### Density and volume per atom in a set of crystals that contain sulfur

The table below gives the density and volume per atom of 7 crystals that contain sulfur, calculated with r2SCAN in the unnamed code. Unlike the other columns, the mean atomic mass is taken from the formula rather than from the calculations.

```
crystal,structure,density (g/cm³),volume per atom (Å³),mean atomic mass (u)
NiCuSeS,P3m1,5.689,17.020,58.3
Ti2CuS4,spinel,3.847,17.729,41.1
ScAlCuAgS4,I-4,3.682,20.947,46.4
Mg2Zn3SeS4,I-4m2,3.509,21.389,45.2
Zn3Cd3Se2S4,P3m1,4.826,23.502,68.3
PbSeS,P4/nbm,6.891,25.560,106.1
Cd4Hg2SeS5,P3m1,5.768,26.153,90.8
```

The volume per atom ranges from 17.020 Å³ for NiCuSeS up to 26.153 Å³ for Cd4Hg2SeS5. The volume per atom and the mean atomic mass broadly rise together: entries whose volume per atom is larger mostly have a mean atomic mass that is higher too. Mg2Zn3SeS4 and NiCuSeS illustrate an exception: the volume per atom of Mg2Zn3SeS4 (21.389 Å³) is larger than that of NiCuSeS (17.020 Å³), but the mean atomic mass of Mg2Zn3SeS4 (45.2 u) is lower than that of NiCuSeS (58.3 u). A mean volume per atom of 18.565 Å³ is found for the 3 crystals that contain copper, and one of 24.151 Å³ for those that do not.